The table covers 17 crystals that contain cobalt. Each row gives the bulk modulus and density as calculated with LDA in the unnamed code.

| crystal | bulk modulus (GPa) | density (g/cm³) |
|---|---|---|
| Sc2CoPb (P4/mmm) | 87.09 | 8.0 |
| Sc2CoSn (P4/mmm) | 99.01 | 6.3 |
| CaCoNiSi2 (I-4m2) | 126.84 | 5.0 |
| Al2CoCu (Cmmm) | 145.15 | 5.4 |
| CoNiPd2Ge4 (Pm) | 165.60 | 9.2 |
| LiCoO2 (R-3m) | 173.15 | 5.4 |
| CoNiSi (half-Heusler) | 195.31 | 6.7 |
| MnCo2Sb (Heusler) | 198.70 | 9.8 |
| Co3RuSi8 (Pm-3m) | 200.98 | 5.4 |
| Mn4Co3Pt (P4/mmm) | 212.09 | 10.7 |
| Mn4Co3Ni (P4/mmm) | 223.45 | 8.7 |
| MnCoRhGe (F-43m) | 236.90 | 9.9 |
| ZnFe2Co4Si (P4/nmm) | 243.86 | 8.7 |
| ZnFe2Co4Si (P4/mmm) | 245.70 | 8.7 |
| ZnCo6GeC2 (P4/mmm) | 272.47 | 8.8 |
| CoNiPt4 (P4/mmm) | 279.18 | 18.7 |
| CoPt7 (Fm-3m) | 296.79 | 20.7 |

There is a tendency for the density to be higher where the bulk modulus is higher. LiCoO2 and Sc2CoPb go against this: the bulk modulus of LiCoO2 is higher (173.15 GPa against 87.09 GPa), yet its density is lower (5.4 g/cm³ against 8.0 g/cm³). The extremes of the density are CoPt7 at 20.7 g/cm³ and CaCoNiSi2 at 5.0 g/cm³.